Calculated density, maximum zone-centre phonon frequency without LO shift and minimum optical phonon frequency for 9 crystals that contain thorium follow. Method: PET-OMat-S, program: UPET.

<table>
<tr><th>crystal</th><th>structure</th><th>density (g/cm³)</th><th>max. phonon at Γ, no LO shift (cm⁻¹)</th><th>min. optical phonon at Γ (cm⁻¹)</th></tr>
<tr><td>ThC12</td><td>Fm-3m</td><td>6.29</td><td>977.12</td><td>−791</td></tr>
<tr><td>ThRu2Pb2</td><td>I4/mmm</td><td>12.12</td><td>218.45</td><td>−33</td></tr>
<tr><td>ThZn4C4</td><td>I4/m</td><td>7.63</td><td>531.46</td><td>47</td></tr>
<tr><td>ThGa2</td><td>P6/mmm</td><td>9.19</td><td>256.07</td><td>57</td></tr>
<tr><td>ThSi</td><td>P6_3/mmc</td><td>6.46</td><td>249.76</td><td>62</td></tr>
<tr><td>Th3Ge2</td><td>P4/mbm</td><td>10.47</td><td>171.74</td><td>63</td></tr>
<tr><td>ThRh2</td><td>P6_3/mmc</td><td>12.57</td><td>143.89</td><td>64</td></tr>
<tr><td>ThCu2Si2</td><td>I4/mmm</td><td>8.27</td><td>388.22</td><td>66</td></tr>
<tr><td>ThRh2Si2</td><td>I4/mmm</td><td>9.52</td><td>387.31</td><td>109</td></tr>
</table>

A higher density generally goes with a lower maximum zone-centre phonon frequency without LO shift, though not in every case. Compare ThCu2Si2 and ThSi: density is 8.27 g/cm³ and 6.46 g/cm³, maximum zone-centre phonon frequency without LO shift is 388.22 cm⁻¹ and 249.76 cm⁻¹. So ThCu2Si2 has the higher density but the higher maximum zone-centre phonon frequency without LO shift. Of all entries, ThRh2 shows the highest density (12.57 g/cm³) and ThC12 the lowest (6.29 g/cm³). A minus sign in the phonon frequency column denotes an imaginary frequency, which indicates that the structure is not stable in its current form.